## Effective electron mass and energy above the bulk: sheets that contain tellurium

Here are 10 sheets that contain tellurium. The effective electron mass and energy above the bulk in each row come from rVV10 calculations run in the unnamed plane-wave code.

```
crystal             form  electron mass (mₑ)  energy above the bulk (J/m²)
Bi3SbTe5Se  single layer               0.093                         0.420
CoMoTeO6        2 layers               4.959                         0.585
MoTeS           3 layers               0.753                         0.460
ScSbTe2Se   single layer               0.257                         0.423
WTe2        single layer               0.317                         0.460
SiBiTe3     single layer               0.124                         0.356
MoTe2           3 layers               0.564                         0.471
Bi2Te3          2 layers               0.075                         0.412
TiGeTe6         2 layers               0.116                         0.419
BiSbTeSe2       2 layers               0.085                         0.438
```

Crystals with a higher energy above the bulk mostly have a larger effective electron mass too. Compare BiSbTeSe2 and SiBiTe3. The energy above the bulk of BiSbTeSe2 is higher, 0.438 J/m² against 0.356 J/m², but its effective electron mass is smaller: 0.085 mₑ against 0.124 mₑ.